Table of change in volume per atom and distance to the site's neighbours for tin-doped crystals

Listed are 9 tin-doped crystals with their change in volume per atom and distance to the site's neighbours, as calculated with r2SCAN in VASP 6.6.1.

```
crystal     crystal structure                      defect  change in volume (%)  mean distance to neighbours (Å)
Ga3PN2                     R3  Sn-doped, cell of 24 atoms                  3.05                             2.34
LaCrO3                   R-3c  Sn-doped, cell of 40 atoms                  2.76                             2.05
GaCuS2                  I-42d  Sn-doped, cell of 32 atoms                  2.60                             2.57
CdGeAs2                 I-42d  Sn-doped, cell of 32 atoms                  1.69                             2.71
CaAl2             cubic Laves  Sn-doped, cell of 24 atoms                  1.46                             2.93
GaIn4As5                  R3m  Sn-doped, cell of 30 atoms                  1.22                             2.65
Mg2Ag                  I4/mmm  Sn-doped, cell of 27 atoms                  1.05                             3.19
AlGa2In2P5                 Cm  Sn-doped, cell of 30 atoms                  0.55                             2.58
InP                 rock salt  Sn-doped, cell of 32 atoms                  0.10                             2.72
```

A larger change in volume per atom tends to go with a smaller distance to the site's neighbours. The tendency does not hold for Sn-doped CaAl2 and Sn-doped AlGa2In2P5: the change in volume per atom of Sn-doped CaAl2 is larger (1.46 % against 0.55 %), while its distance to the site's neighbours is larger (2.93 Å against 2.58 Å). Sn-doped Mg2Ag and Sn-doped InP also depart from the tendency: Sn-doped Mg2Ag has the larger change in volume per atom (1.05 % against 0.10 %), yet its distance to the site's neighbours is larger (3.19 Å against 2.72 Å). The largest distance to the site's neighbours, 3.19 Å, belongs to Sn-doped Mg2Ag, the smallest, 2.05 Å, to Sn-doped LaCrO3.